We have now calculated the density and mean nearest-neighbour distance for 14 crystals of space group P3m1 that contain oxygen, using MACE-MPA-0 in MACE, and the results are collected in the table. The mean atomic mass needs no calculation, since the formula fixes it.

| crystal | density (g/cm³) | mean nearest-neighbour distance (Å) | mean atomic mass (u) |
|---|---|---|---|
| HfTa3C2O2 | 13.95 | 2.245 | 97 |
| La3LuO6 | 7.34 | 2.356 | 69 |
| ZrHfSiO6 | 7.20 | 2.010 | 44 |
| InAgSeO | 6.17 | 2.372 | 79 |
| GdSc4In3O12 | 5.92 | 2.171 | 44 |
| ZrTiNbO6 | 5.72 | 2.122 | 36 |
| MgCd2O3 | 5.34 | 2.104 | 50 |
| Cd2SO | 5.32 | 2.321 | 68 |
| BaSr2Ti3O9 | 5.22 | 2.054 | 40 |
| Zn2GeO3 | 4.99 | 2.018 | 42 |
| MgZn4GeO6 | 4.80 | 2.005 | 38 |
| SrZrCO | 4.52 | 2.185 | 52 |
| CaZnO2 | 3.77 | 2.063 | 34 |
| CaMgO2 | 2.63 | 2.068 | 24 |

On the whole, the mean atomic mass follows the mean nearest-neighbour distance upward, although some crystals may not fit the trend. The trend does not hold for ZrTiNbO6 compared with ZrHfSiO6. With 2.122 Å against 2.010 Å, ZrTiNbO6 has the larger mean nearest-neighbour distance, but its mean atomic mass of 36 u is lower than that of ZrHfSiO6, which is 44 u. InAgSeO comes out on top for mean nearest-neighbour distance with 2.372 Å, while MgZn4GeO6 sits at the bottom with 2.005 Å.